Recorded below are the estimated Vickers hardness and formation energy of 7 crystals of three elements. Every value was calculated with LDA using CP2K.

| crystal | estimated Vickers hardness (GPa) | formation energy (eV/atom) |
|---|---|---|
| GeSn2C (P-4m2) | 8 | 0.688 |
| Ga3As2P (Imm2) | 7 | -0.358 |
| InBP2 (P-4m2) | 8 | 0.018 |
| Ga2AsP (P-4m2) | 8 | -0.371 |
| Si4GeSn3 (P2) | 7 | 0.125 |
| In2AsP (P-4m2) | 5 | -0.210 |
| SiGe4Sn3 (P-43m) | 6 | 0.064 |

The formation energy ranges from -0.371 eV/atom for Ga2AsP to 0.688 eV/atom for GeSn2C. Between estimated Vickers hardness and formation energy the table reveals no consistent trend. Averaged over the 3 crystals that contain arsenic, the formation energy is -0.313 eV/atom, against 0.224 eV/atom for the others.